**Calculated formation energy and mean nearest-neighbour distance for crystals of space group Cm that contain sulfur**

For each of 7 crystals of space group Cm that contain sulfur, the formation energy and mean nearest-neighbour distance were calculated with PBE in VASP 6.6.1 and entered in the table below.

```
crystal     formation energy (eV/atom)  mean nearest-neighbour distance (Å)
Ge6TeSe3S2                       -0.17                                 2.57
ZrSn3Te2S6                       -0.53                                 2.64
Mg2Hg3Te4S                       -0.47                                 2.73
Ta2SbPS2                         -0.59                                 2.52
Na2P2Te3S3                       -0.34                                 2.42
ZnCdSeS                          -0.67                                 2.45
Cd6TeSe3S2                       -0.47                                 2.65
```

The formation energy ranges from -0.67 eV/atom for ZnCdSeS to -0.17 eV/atom for Ge6TeSe3S2. As far as this table goes, the formation energy does not follow the mean nearest-neighbour distance in any clear way.